### A comparison of distance to the site's neighbours and change in volume per atom across point defects in crystals that contain nitrogen

The distance to the site's neighbours and change in volume per atom of 17 point defects in crystals that contain nitrogen are given in the table below. None of these values is measured: each was calculated with PET-MAD-S 1.6 in UPET.

| crystal | crystal structure | defect | mean distance to neighbours (Å) | change in volume (%) |
|---|---|---|---|---|
| HfTi6N7 | I4/mmm | 14.3% S | 2.58 | 10.550 |
| Zr3CN2 | P-3m1 | Cl-doped, cell of 24 atoms | 2.53 | 3.486 |
| Nb2N | P-31m | Bi-doped, cell of 27 atoms | 2.53 | 2.517 |
| AlGa2As2N | Pm | Cd-doped, cell of 24 atoms | 2.49 | 1.459 |
| TaNb2N3 | P-6m2 | Bi-doped, +1.5% biaxial strain in the (0001) plane, cell of 24 atoms | 2.43 | 2.096 |
| ScN | I4/mmm | 25% Sr, +1.6% biaxial strain in the (001) plane | 2.37 | 7.211 |
| Hf5NbC2N4 | P-3m1 | 20% Zr | 2.32 | 0.791 |
| La2Hf3CN4 | R-3m | 25% O | 2.28 | -0.094 |
| Hf3VN4 | R-3m | 16.7% Zr | 2.27 | 0.611 |
| Ti7CN6 | R-3m | 4.76% Zr | 2.23 | 1.426 |
| Sc4AlN5 | I4/m | Sn-doped, cell of 30 atoms | 2.21 | 0.639 |
| HfTi5N6 | C2/m | Nb-doped, cell of 36 atoms | 2.21 | 0.636 |
| WN | WC type | 12.5% Mo | 2.21 | -0.121 |
| TaV2N3 | P-6m2 | 8.33% O | 2.13 | 0.160 |
| Ti6NbN7 | R-3m | 4.76% C | 2.12 | 0.586 |
| Sc4InN3 | P6_3/mmc | Ta-doped, cell of 48 atoms | 2.11 | -0.597 |
| InAlN2 | Pmn2_1 | 12.5% O | 2.06 | 0.184 |

The data suggest that the change in volume per atom tends to increase with the distance to the site's neighbours, even if not every crystal follows this. La2Hf3CN4 with 25% O and Sn-doped Sc4AlN5 are a case where the tendency fails, since La2Hf3CN4 with 25% O has the larger distance to the site's neighbours (2.28 Å compared with 2.21 Å) but a change in volume per atom that is smaller (-0.094 % compared with 0.639 %). A further exception is found with WN with 12.5% Mo and Ti6NbN7 with 4.76% C. Here WN with 12.5% Mo has the larger distance to the site's neighbours (2.21 Å against 2.12 Å), yet its change in volume per atom is smaller than that of Ti6NbN7 with 4.76% C (-0.121 % against 0.586 %). HfTi6N7 with 14.3% S comes out with the largest distance to the site's neighbours in the table, 2.58 Å, whilst InAlN2 with 12.5% O has the smallest distance to the site's neighbours, 2.06 Å.